# Computed formation energy, volume per atom and density for crystals that contain gallium

The entries in the table are the formation energy, volume per atom and density of 17 crystals that contain gallium, computed with HSE06 in VASP 6.6.1. The mean atomic mass is simply obtained from the formula, whereas the other values come from the calculations.

| crystal | structure | formation energy (eV/atom) | volume per atom (Å³) | density (g/cm³) | mean atomic mass (u) |
|---|---|---|---|---|---|
| Li2AlGaTe4 | Pc | −0.805 | 29.934 | 4.3 | 77.6 |
| NaGa2AgSe4 | I-4 | −0.776 | 25.997 | 4.7 | 73.3 |
| GaHgSbSe | R3m | −0.325 | 29.120 | 6.7 | 117.8 |
| Zn2GaAgS4 | Aem2 | −0.754 | 20.835 | 4.3 | 54.6 |
| Ga2CdPbAs4 | I-42m | −0.230 | 26.056 | 6.0 | 94.8 |
| ZnBeGaCuS4 | I-4 | −0.878 | 17.850 | 3.9 | 42.0 |
| Ga2CdSiAs4 | I-42m | −0.330 | 23.446 | 5.1 | 72.5 |
| Ga4InSb4P | I-4 | −0.259 | 27.965 | 5.4 | 91.2 |
| AlGaAu2Se4 | I-4 | −0.519 | 24.403 | 6.9 | 100.8 |
| MgGa2O4 | spinel | −2.269 | 10.380 | 5.2 | 32.5 |
| Ga3InS6 | P1 | −0.736 | 23.076 | 3.7 | 51.6 |
| Ga3CuAsPTe2 | I2_12_12_1 | −0.431 | 24.416 | 5.4 | 79.2 |
| AlGaAu2S4 | I-4 | −0.568 | 21.035 | 6.1 | 77.4 |
| AlGaRu | Fdd2 | −0.741 | 13.735 | 8.0 | 65.9 |
| AlGa3In6P10 | C2 | −0.399 | 23.427 | 4.4 | 61.7 |
| Li2Ga2TeS3 | C2 | −1.019 | 22.170 | 3.5 | 47.1 |
| AlGaIn2Te4 | I-42m | −0.424 | 30.801 | 5.6 | 104.6 |

The density ranges from 3.5 g/cm³ for Li2Ga2TeS3 to 8.0 g/cm³ for AlGaRu. On the whole, the density is higher where the mean atomic mass is higher. Ga4InSb4P and AlGaRu go against this trend. Ga4InSb4P has the higher mean atomic mass of the two (91.2 u against 65.9 u), yet its density, 5.4 g/cm³, is lower than that of AlGaRu, 8.0 g/cm³. Why is Ga4InSb4P less dense than AlGaRu when its atoms are heavier? The volume per atom of Ga4InSb4P is 27.965 Å³, against 13.735 Å³ for AlGaRu. Because density equals the mean atomic mass divided by the volume per atom, the extra room taken by each atom of Ga4InSb4P accounts for its lower density. If we separate the 5 crystals that contain sulfur from the others, their mean density is 4.3 g/cm³ against 5.6 g/cm³.